Minimum direct gap and electron affinity for films with (010) faces

Listed: minimum direct gap and electron affinity of 12 films with (010) faces. All values were calculated with rSCAN in GPAW. Relaxation of the structures had been done with PBEsol in advance.

```
crystal	crystal structure	film	minimum direct gap (eV)	electron affinity (eV)
AlGa3SbAs3(010)	Cm	8.2 Å	1.6	4.09
Al4AsP3(010)	Cm	5.9 Å	0.6	5.23
GaInS3(010)	Cc	10.0 Å	0.8	5.04
YGa2InN4(010)	–	12 Å, Y at the surface	0.9	2.20
ScGa2InN4(010)	–	12 Å, Sc at the surface	1.3	2.39
BaCl2(010)	Pnma	7.0 Å	5.9	1.56
CuAsS(010)	Pnma	5.6 Å	1.1	4.06
In3Sb2As(010)	Imm2	13.5 Å	0.6	4.22
Ga4Sb2AsP(010)	Cm	8.3 Å	1.6	4.05
GaInN2(010)	–	12 Å, In at the surface	0.8	4.52
Al2GaAsP2(010)	Imm2	17.6 Å	1.9	4.36
Si3GeC2(010)	Cc	10.1 Å	0.8	4.87
```

The minimum direct gap and the electron affinity tend to move in opposite directions. Against the tendency, the electron affinity of Al2GaAsP2(010) is larger than that of YGa2InN4(010) (4.36 eV against 2.20 eV), although Al2GaAsP2(010) has the larger minimum direct gap (1.9 eV against 0.9 eV).

The largest electron affinity in the table is found for Al4AsP3(010) (5.23 eV), the smallest for BaCl2(010) (1.56 eV). The 3 crystals that contain nitrogen have a mean electron affinity of 3.04 eV, the others one of 4.16 eV.